For 10 crystals of space group C2/m that contain palladium, Young's modulus, maximum zone-centre phonon frequency without LO shift and minimum optical phonon frequency were calculated with MACE-MPA-0, using MACE 0.3.16. The results are tabulated below.

| crystal | Young's modulus (GPa) | max. phonon at Γ, no LO shift (cm⁻¹) | min. optical phonon at Γ (cm⁻¹) |
|---|---|---|---|
| Fe4NiPd2Pt | 195.32 | 246.9 | 70.6 |
| Mn2Co4NiPdO8 | 108.52 | 664.0 | −51.5 |
| Al6Au5Pd | 57.16 | 315.4 | −78.4 |
| Al6Co5Pd | 242.32 | 367.2 | 118.8 |
| Pd3Pt2 | 155.94 | 195.8 | 85.2 |
| HgPd2Pt | 113.66 | 177.9 | 74.0 |
| AgAu3Pd4 | 115.28 | 172.9 | 57.7 |
| Co3PdGe4 | 164.63 | 251.9 | 60.7 |
| FePd3 | 162.97 | 219.9 | 94.1 |
| AuPd3Sn4 | 63.46 | 183.5 | 52.1 |

The highest Young's modulus in the table belongs to Al6Co5Pd (242.32 GPa), the lowest to Al6Au5Pd (57.16 GPa). Crystals with a higher minimum optical phonon frequency mostly have a higher Young's modulus as well. The tendency does not hold for Pd3Pt2 and Fe4NiPd2Pt. Despite a higher minimum optical phonon frequency (85.2 cm⁻¹ against 70.6 cm⁻¹), Pd3Pt2 has a lower Young's modulus, 155.94 GPa against 195.32 GPa. Averaged over the 3 crystals that contain gold, Young's modulus is 78.63 GPa. Over the remaining crystals it is 163.34 GPa. Negative entries in the phonon table stand for imaginary frequencies. Where one appears, the structure is not stable in this form.